## Exercise on crystals of three elements: formation energy and volume per atom

For this exercise we calculated the formation energy and volume per atom of 7 crystals of three elements with PBEsol, using VASP 6.6.1, and collected the results in the table.

| crystal | formation energy (eV/atom) | volume per atom (Å³) |
|---|---|---|
| AgW2O6 (Fm-3m) | -1.847 | 12.68 |
| TiHgN2 (P6_3/mmc) | -0.446 | 16.22 |
| InAgO (P4/mmm) | -0.261 | 16.96 |
| Co3Ni4Sn4 (P3m1) | -0.098 | 14.07 |
| NbGa2W5 (P-4m2) | -0.042 | 15.38 |
| Si12Ge3Sn (R3m) | 0.048 | 21.27 |
| Si7Sn3C2 (P3m1) | 0.793 | 20.94 |

Crystals with a larger volume per atom mostly have a higher formation energy as well, although this is a tendency rather than a strict rule. TiHgN2 and Co3Ni4Sn4 go against this. The volume per atom is larger for TiHgN2 (16.22 Å³) than for Co3Ni4Sn4 (14.07 Å³), whereas the formation energy of TiHgN2, -0.446 eV/atom, is lower than that of Co3Ni4Sn4, -0.098 eV/atom.